# Data for crystals that contain carbon: calculated volume per atom, net spin moment per atom and density of states near the Fermi level

We calculated the volume per atom, net spin moment per atom and density of states near the Fermi level of 7 crystals that contain carbon with r2SCAN. The calculations were run in VASP 6.6.1, and the results are collected in the table below.

```
crystal     structure  volume per atom (Å³)  net moment per atom (μB)  DOS within 0.2 eV of the Fermi level (states/eV per atom)
VSi4C5            R3m                 10.63                      0.10                                                       0.12
Mn3AlC          Pm-3m                 12.42                      1.86                                                       0.55
Ti3CrCN3           Cm                  9.51                      0.21                                                       0.31
TiTa2Cr2C5     I4/mmm                 10.36                      0.49                                                       0.37
VSi3C4           P3m1                 10.65                      0.10                                                       0.17
CoC              Pnma                  8.31                      0.92                                                       0.67
Fe4AsC2Cl       P-6m2                 11.51                      0.87                                                       0.47
```

As a rule, crystals with a higher density of states near the Fermi level also have a larger net spin moment per atom, though the tendency is not strict. Compare CoC with Mn3AlC: the density of states near the Fermi level of CoC is higher (0.67 states/eV per atom against 0.55 states/eV per atom), while its net spin moment per atom is smaller (0.92 μB against 1.86 μB). This runs against the tendency.